Below are 9 films with (11-20) faces with their density of states near the Fermi level and work function. All values were calculated with PW91 using GPAW. The geometries come from a prior relaxation with PBE.

```
crystal,crystal structure,film,DOS within 0.2 eV of the Fermi level (states/eV per atom),work function (eV)
TaVC(11-20),P3m1,7.6 Å,0.79,3.61
PdPtTe2(11-20),R3m,6.0 Å,0.66,4.93
Al4AuPd(11-20),R-3m,4.2 Å,0.63,4.52
NbN(11-20),WC type,5.9 Å,0.62,4.05
TaNbC2(11-20),P-6m2,6.2 Å,0.61,4.17
PtAs2(11-20),CdI2 type,9.0 Å,0.59,4.82
Mn2BiSb(11-20),P-6m2,8.4 Å,0.57,4.25
ZnCd(11-20),WC type,7.3 Å,0.45,4.08
Si3Ge4C(11-20),P3m1,5.7 Å,0.25,4.75
```

The highest density of states near the Fermi level in the table belongs to TaVC(11-20) (0.79 states/eV per atom), the lowest to Si3Ge4C(11-20) (0.25 states/eV per atom). No clear link between density of states near the Fermi level and work function appears here.